### Calculated minimum direct gap and electron affinity of films that contain tellurium

Below are the calculated minimum direct gap and electron affinity of 12 films that contain tellurium. All values were obtained with HSE06@PBE in GPAW. The calculations used structures previously relaxed with PBE.

| crystal | crystal structure | film | minimum direct gap (eV) | electron affinity (eV) |
|---|---|---|---|---|
| Mg2CdHgTe4(010) | Cm | 7.0 Å | 2.309 | 3.6 |
| AgInTe2(110) | I-42d | 9.3 Å | 1.645 | 4.0 |
| ZrGeTe4(110) | Cmc2_1 | 3.8 Å | 2.071 | 3.4 |
| Ge2SnTe2S(010) | Cm | 8.4 Å | 1.391 | 3.8 |
| ZnCd2Te3(100) | I-4m2 | 9.1 Å | 2.092 | 3.6 |
| Mg6Te2SeS3(10-10) | P31m | 12.8 Å | 3.333 | 3.2 |
| CsLiTeO4(100) | I-4 | 15.1 Å | 4.406 | 3.7 |
| HgTe(10-10) | P3_221 | 13.7 Å | 1.264 | 3.9 |
| ZnCd4Te5(100) | Imm2 | 4.6 Å | 2.685 | 3.2 |
| CdPbTeSe(11-20) | R3m | 6.5 Å | 2.407 | 3.2 |
| SrPbTe2(11-20) | R-3m | 9.4 Å | 2.368 | 2.8 |
| GeSnTeS(11-20) | R3m | 6.3 Å | 1.377 | 4.0 |

As a rule, though with exceptions, the crystals with a larger electron affinity have a smaller minimum direct gap. CsLiTeO4(100) and SrPbTe2(11-20) run against this tendency: CsLiTeO4(100) has the larger electron affinity (3.7 eV against 2.8 eV), yet its minimum direct gap is larger (4.406 eV against 2.368 eV). CsLiTeO4(100) shows the largest minimum direct gap, 4.406 eV, while HgTe(10-10) shows the smallest minimum direct gap, 1.264 eV. The mean minimum direct gap is 1.613 eV among the 3 crystals that contain germanium and 2.501 eV among the others.